The table below lists the maximum atomic spin moment and formation energy of 8 crystals that contain iron, which I calculated with PBEsol in GPAW. The column with the mean atomic mass comes from the formula alone.

| crystal | mean atomic mass (u) | max. spin moment of an atom (μB) | formation energy (eV/atom) |
|---|---|---|---|
| Fe3Pb2 (R-3m) | 116.4 | 2.2 | 0.263 |
| Fe3Co5 (Amm2) | 57.8 | 2.5 | 0.080 |
| Fe9NiSn2 (Cmmm) | 66.6 | 2.3 | 0.066 |
| FeCoNiPt (Cm) | 92.1 | 2.7 | -0.058 |
| Fe2Ni9Pt (P4/mmm) | 69.6 | 2.8 | -0.071 |
| MnFeGe4 (I422) | 66.9 | 1.3 | -0.158 |
| Fe3NiAsP (Pmn2_1) | 55.4 | 1.7 | -0.355 |
| Ba2Ca2Fe3HgO8 (P4/mmm) | 53.2 | 2.7 | -1.914 |

Comparing mean atomic mass with maximum atomic spin moment across these crystals gives no recognisable trend. No crystal in the table exceeds Fe2Ni9Pt in maximum atomic spin moment (2.8 μB), and none falls below MnFeGe4 (1.3 μB). Some of these crystals exist only on paper, and calculations like these do not show which of them can be made.